### Calculated Young's moduli of crystals of two elements

Calculated with PET-OMat-S in UPET, the Young's moduli of 13 crystals of two elements are set out below. The column of mean atomic mass follows directly from each formula rather than from the calculations.

```
crystal,structure,mean atomic mass (u),Young's modulus (GPa)
SiC,I2_12_12_1,20.05,274.69
TiSi2,Fddd,34.68,248.81
Ta2Al3,P4/m,88.57,197.29
TiN,zinc blende,30.94,195.05
Si4C,C2/m,24.87,178.08
NiSi,Pnma,43.39,166.48
CuPd3,Cu3Au type,95.70,130.75
AuPt3,Cu3Au type,195.55,108.64
Si2Sn,P3m1,58.29,97.34
Cd4Co3,C2/m,89.49,65.80
AgPb,P4/nmm,157.53,39.67
ZrTa,CsCl type,136.09,25.29
PtSi,zinc blende,111.58,8.50
```

On the whole, a higher mean atomic mass goes with a lower Young's modulus. The tendency does not hold for AuPt3 and PtSi. Here the crystal with the higher mean atomic mass, AuPt3 (195.55 u against 111.58 u), has the higher Young's modulus (108.64 GPa against 8.50 GPa). Another exception is found for TiSi2 and Si4C. Of the two, TiSi2 has the higher mean atomic mass, at 34.68 u against 24.87 u, but its Young's modulus (248.81 GPa) is higher than that of Si4C (178.08 GPa). Of the crystals listed, SiC has the highest Young's modulus (274.69 GPa) and PtSi the lowest Young's modulus (8.50 GPa). A nearly identical mean atomic mass need not mean a similar Young's modulus, as Ta2Al3 (88.57 u, 197.29 GPa) and Cd4Co3 (89.49 u, 65.80 GPa) show.